Calculated density of states near the Fermi level and maximum atomic spin moment for point defects in crystals that contain tellurium

For 6 point defects in crystals that contain tellurium I calculated the density of states near the Fermi level and maximum atomic spin moment with r2SCAN in the unnamed code. The results are in the table that follows. The crystal structures were relaxed beforehand with rVV10.

```
crystal     crystal structure                                      defect  DOS within 0.4 eV of the Fermi level (states/eV per atom)  max. spin moment of an atom (μB)
Cr2FeAuTe6                 R3  Cr vacancy (7-fold site), cell of 29 atoms                                                      0.591                             3.283
NbMoTe4                 P-6m2                  Fe-doped, cell of 24 atoms                                                      0.524                             2.761
ZrMo3Te8                   Pm                  Fe-doped, cell of 24 atoms                                                      0.568                             2.669
TiMoTe4                 P-6m2                                       25% V                                                      0.312                             1.623
VMoTe3S                  P3m1                  As-doped, cell of 24 atoms                                                      0.257                             1.220
VWTe2Se2                P-6m2                   I-doped, cell of 24 atoms                                                      0.210                             1.191
```

I find the largest maximum atomic spin moment for the Cr vacancy in Cr2FeAuTe6, 3.283 μB, and the smallest maximum atomic spin moment for I-doped VWTe2Se2, 1.191 μB. In general, a larger maximum atomic spin moment goes with a higher density of states near the Fermi level in this set, with some exceptions. One exception is Fe-doped NbMoTe4: its maximum atomic spin moment is larger than that of Fe-doped ZrMo3Te8 (2.761 μB against 2.669 μB), yet its density of states near the Fermi level is lower (0.524 states/eV per atom against 0.568 states/eV per atom).